I ran revTPSS calculations in VASP for 7 crystals that contain caesium, and the table gives the resulting band gap, density and effective electron mass. Unlike the other columns, the mean atomic mass came from the formula alone.

```
crystal,structure,band gap (eV),density (g/cm³),mean atomic mass (u),electron mass (mₑ)
Cs2CdSe2O6,R-3m,3.92,5.0,57.47,0.641
Cs3NbO8,I-42m,2.86,4.4,51.64,2.260
CsLuS2,R-3m,1.82,6.1,93.00,0.399
Cs2TaNbO6,Fm-3m,1.61,7.5,63.57,0.397
CsRbPtI6,F-43m,0.68,5.2,130.54,0.395
CsMgBi,P4/nmm,0.67,5.2,122.06,0.093
CsAuBr3,I4/mmm,0.59,5.4,113.92,0.182
```

In terms of effective electron mass, Cs3NbO8 was at the top with 2.260 mₑ and CsMgBi at the bottom with 0.093 mₑ. Crystals with a larger band gap mostly had a larger effective electron mass as well. This did not hold for Cs2CdSe2O6 compared with Cs3NbO8. With a larger band gap of 3.92 eV against 2.86 eV, Cs2CdSe2O6 still had a smaller effective electron mass, 0.641 mₑ against 2.260 mₑ. Averaged over the 3 crystals that contain oxygen, the effective electron mass was 1.099 mₑ. For the others the mean was 0.267 mₑ. The calculations did not establish that every crystal here can be made. Several are known only on paper.